Gap between filled and empty levels and maximum atomic spin moment of selenium-doped crystals

The table holds the gap between filled and empty levels and maximum atomic spin moment of 8 selenium-doped crystals. All values are my own calculations with PBE, run in CP2K. The crystal structures were relaxed beforehand with PBEsol, not with the method used here.

```
crystal     crystal structure                                                                defect  gap between filled and empty levels (eV)  max. spin moment of an atom (μB)
MnS                      R-3m                                            Se-doped, cell of 28 atoms                                      0.67                              4.41
CsI3                     Pnma                                            Se-doped, cell of 32 atoms                                      0.34                              0.34
LiCl                     Immm   Se-doped, +1.6% biaxial strain in the (110) plane, cell of 32 atoms                                      0.29                              0.84
LiBrO4                      –                                     Se-doped, sheet, cell of 24 atoms                                      0.23                              0.25
Na2HCl                   R-3m  Se-doped, −0.8% biaxial strain in the (0001) plane, cell of 28 atoms                                      0.00                              0.86
KCl                 rock salt                                            Se-doped, cell of 32 atoms                                      0.00                              0.93
CaF2                 fluorite                                            Se-doped, cell of 24 atoms                                      0.00                              0.80
Rb2AgMoCl6              Fm-3m                                            Se-doped, cell of 30 atoms                                      0.00                              2.85
```

I see no clear relation between the maximum atomic spin moment and the gap between filled and empty levels in this table. For the 4 entries that contain chlorine, the mean gap between filled and empty levels comes to 0.07 eV, compared with 0.31 eV for all others.